# Minimum optical phonon frequency, density and Fermi velocity of crystals that contain molybdenum

The table lists minimum optical phonon frequency, density and Fermi velocity for 9 crystals that contain molybdenum, all computed with LDA in GPAW.

```
crystal  structure  min. optical phonon at Γ (cm⁻¹)  density (g/cm³)  mean Fermi velocity (×10⁵ m/s)
TaMoC2       P-3m1                              143             11.7                            3.99
Nb2WMo        P2/m                              153             12.1                            6.83
TiMoSi2       Pmmm                             -110              6.0                            5.02
TaRuWMo      F-43m                              123             15.5                            4.15
Ti2RuMo    Heusler                              186              8.5                            4.94
TaW2Mo       F-43m                              174             17.1                            7.89
Ta3Mo       P4/mmm                              129             16.0                            5.58
Al2NiMo    Heusler                              186              6.7                            3.85
TiTaMo2    Heusler                              190             11.3                            5.23
```

There is no clear relation between the minimum optical phonon frequency and the density in this table. TiTaMo2 tops the table in minimum optical phonon frequency with 190 cm⁻¹, while TiMoSi2 sits at the bottom with -110 cm⁻¹. A negative frequency in this table stands for an imaginary one, so the structure is not stable in this form.